# Band gap and layer spacing for a set of sheets that contain lead

The table lists the band gap and layer spacing of 6 sheets that contain lead, as calculated with PBE+D3(BJ) in the unnamed code.

```
crystal      form  band gap (eV)  layer spacing (Å)
CaPb3I8  2 layers            2.7              6.966
PbI2     2 layers            2.5              7.032
PbO      2 layers            2.4              5.916
Sn3PbO4  2 layers            1.1              4.908
Sn2PbO3  2 layers            1.1              4.924
SiPbN2   3 layers            0.0              7.188
```

No clear relation between the band gap and the layer spacing is apparent in this table.